### Calculated density and lattice parameter a of crystals with the rock-salt structure

Here we look at 13 crystals with the rock-salt structure. Their density and lattice parameter a, given in the table, come from calculations with PBEsol+D4 carried out in VASP. The mean atomic mass is fixed by the formula, so it is not among the calculated results.

```
crystal  density (g/cm³)  a (Å)  mean atomic mass (u)
HgTe               10.31  5.957                   164
BiTe                8.73  6.351                   168
PbSe                8.56  6.055                   143
NbC                 7.99  4.434                    52
InTe                7.04  6.115                   121
CoO                 6.97  4.149                    37
SnTe                6.76  6.232                   123
ZrB                 5.96  4.846                    51
TiC                 5.07  4.280                    30
AlN                 4.18  4.024                    20
CaO                 3.46  4.758                    28
KI                  3.28  6.952                    83
KCl                 2.06  6.214                    37
```

The mean atomic mass and the lattice parameter a tend to rise together: where the mean atomic mass is higher, the lattice parameter a is usually larger too. One exception is HgTe compared with KI. Its mean atomic mass of 164 u exceeds the 83 u of KI, while its lattice parameter a of 5.957 Å is smaller than the 6.952 Å of KI. The lattice parameter a ranges from 4.024 Å for AlN up to 6.952 Å for KI. For the 4 crystals that contain tellurium, the lattice parameter a averages 6.164 Å, whereas the remaining crystals have a mean of 5.079 Å.